For 12 crystals of space group R3m, the table gives the mean nearest-neighbour distances as calculated with r2SCAN in the unnamed plane-wave code. The mean atomic mass needs no calculation, since the formula fixes it.

```
crystal      mean atomic mass (u)  mean nearest-neighbour distance (Å)
ZnAlAsSe                       62                               2.4318
YbTlSeS                       122                               2.8827
Al2In2SbAs5                    78                               2.5690
Al4SbAs2P                      51                               2.4544
ZnAlTlO4                       52                               1.9551
V2GeC                          47                               2.1715
NaTiO2                         26                               2.1278
Ti2AlC                         34                               2.2968
AlGa4N5                        38                               1.9276
CuSeCN                         42                               1.5082
LiYTe2                         88                               2.8589
GaBP2                          36                               2.0763
```

In most cases, a larger mean nearest-neighbour distance goes together with a higher mean atomic mass. One departure is seen for NaTiO2, whose mean nearest-neighbour distance of 2.1278 Å is larger than the 1.5082 Å of CuSeCN, while its mean atomic mass of 26 u is lower than the 42 u of CuSeCN. The table places YbTlSeS at one end of the mean nearest-neighbour distance range, with 2.8827 Å, and CuSeCN at the other, with 1.5082 Å.